Calculated values of minimum direct gaps for crystals with the rutile structure

The table lists the minimum direct gaps of 7 crystals with the rutile structure, which we calculate with HSE06 in the unnamed plane-wave code. A relaxation with PBEsol provides the crystal structures for these calculations. Unlike the other columns, the mean atomic mass follows directly from the formula.

| crystal | mean atomic mass (u) | minimum direct gap (eV) |
|---|---|---|
| FeF2 | 31 | 3.885 |
| SnO2 | 50 | 2.713 |
| SiO2 | 20 | 7.500 |
| GeO2 | 35 | 3.545 |
| MnF2 | 31 | 4.876 |
| NiF2 | 32 | 5.971 |
| CoF2 | 32 | 5.017 |

Sorting the rows by minimum direct gap shows that the mean atomic mass mostly drops along the way, so a larger minimum direct gap tends to mean a lower mean atomic mass. NiF2 and FeF2 go against this tendency: NiF2 has the larger minimum direct gap (5.971 eV against 3.885 eV), yet its mean atomic mass is higher, 32 u against 31 u.

Going down the group in the series SiO2 7.500 eV, GeO2 3.545 eV, SnO2 2.713 eV, the minimum direct gap decreases at every step. Of all entries, SiO2 shows the largest minimum direct gap (7.500 eV) and SnO2 the smallest minimum direct gap (2.713 eV).